For 9 point defects in crystals that contain nickel I computed the distance to the site's neighbours and change in volume per atom with EAM. The calculations were carried out in LAMMPS, and the table summarizes the results.

\begin{tabular}{lrrrr}
\hline
crystal & crystal structure & defect & mean distance to neighbours (Å) & change in volume (\%) \\
\hline
Fe8CoNi7 & P2/m & 7.14\% Cu & 2.5381 & 0.37 \\
Co2NiAg & P3m1 & 25\% Cu & 2.5893 & 0.57 \\
TiNi & P2\_1/m & 8.33\% Ag, −1.5\% biaxial strain in the (010) plane & 2.7360 & 1.79 \\
Fe3Ni13 & P-6m2 & Au-doped, cell of 48 atoms & 2.5520 & 1.00 \\
Fe5Co4Ni & P4/mmm & 20\% Cu & 2.4959 & 0.67 \\
Fe5Ni4Pt & Pmmm & 12.5\% Co & 2.5297 & 0.14 \\
NiMo & P4/mmm & 6.25\% W, +1.6\% biaxial strain in the (001) plane & 2.6598 & -0.18 \\
Fe7CoNi6 & P4/mmm & 16.7\% Cu & 2.5632 & 0.79 \\
FeNi2Pt & Cmmm & 25\% Pd & 2.5824 & 6.39 \\
\hline
\end{tabular}

- Knowing the distance to the site's neighbours of a crystal here gives no clear indication of its change in volume per atom.
- In this set, the change in volume per atom is largest for FeNi2Pt with 25% Pd and smallest for NiMo with 6.25% W, at 6.39 % and -0.18 % respectively.
- The crystals Co2NiAg with 25% Cu and FeNi2Pt with 25% Pd have nearly the same distance to the site's neighbours, 2.5893 Å and 2.5824 Å, yet their changes in volume per atom differ clearly, 0.57 % against 6.39 %.